# Table of band gaps for crystals of space group P6_3/mmc that contain oxygen

We computed the band gaps of 12 crystals of space group P6_3/mmc that contain oxygen at the LAK level in VASP, and the table gathers the values. The geometries used throughout were relaxed beforehand with PBEsol, a different method from the one used for the properties. The mean atomic mass is not produced by the calculations but is fixed by the formula.

| crystal | mean atomic mass (u) | band gap (eV) |
|---|---|---|
| SiO2 | 20.0 | 5.576 |
| MgO | 20.2 | 4.257 |
| ScGaO3 | 32.5 | 3.822 |
| LuGaO3 | 58.5 | 3.569 |
| CuScO2 | 35.1 | 2.689 |
| NaNbO2 | 37.0 | 1.841 |
| SrMnO3 | 38.1 | 1.604 |
| GaCuO2 | 41.3 | 1.466 |
| KNbO2 | 41.0 | 1.433 |
| InCuO2 | 52.6 | 0.850 |
| KAuO | 84.0 | 0.000 |
| KCuO | 39.5 | 0.000 |

Crystals with a higher mean atomic mass mostly show a smaller band gap, although not every pair need follow this. One departure concerns LuGaO3 and KCuO. With 58.5 u, LuGaO3 has a higher mean atomic mass than KCuO with 39.5 u, but its band gap is larger: 3.569 eV compared with 0.000 eV.